Band gap, density and volume per atom of crystals that contain gallium

For this table we took 10 crystals that contain gallium and ran WC calculations in SIESTA 5.4.2 to get their band gap, density and volume per atom. The mean atomic mass column came from the formulas, not from the calculations.

```
crystal            band gap (eV)  mean atomic mass (u)  density (g/cm³)  volume per atom (Å³)
Sc2AlGaO6 (R3)             4.630                    28             4.57                 10.26
GaAl3N4 (P3m1)             3.337                    26             3.97                 10.80
GaN (R-3m)                 0.831                    42             5.76                 12.08
GaIn3N4 (Pmm2)             0.000                    59             6.84                 14.27
AlGa2InAs2N2 (Pc)          0.000                    57             5.38                 17.72
CaGa5 (F-43m)              0.000                    65             5.43                 19.83
Ga3As2P (P3m1)             0.680                    65             4.84                 22.29
GaIn2 (CdI2 type)          0.000                   100             6.94                 23.87
LiGa3Tl3Bi (P4mm)          0.000                   130             8.98                 24.00
MgGa2Se4 (I-4)             1.786                    69             4.49                 25.34
```

Crystals whose mean atomic mass was higher usually had a volume per atom that was larger as well, with some exceptions. Take Sc2AlGaO6 and GaAl3N4. Sc2AlGaO6 had a higher mean atomic mass (28 u vs. 26 u) but a smaller volume per atom (10.26 Å³ vs. 10.80 Å³), which went against the trend. MgGa2Se4 stood out with the largest volume per atom of the set, 25.34 Å³, and Sc2AlGaO6 with the smallest volume per atom, 10.26 Å³. The 3 crystals that contain aluminium had a mean volume per atom of 12.93 Å³, compared with 20.24 Å³ for the others.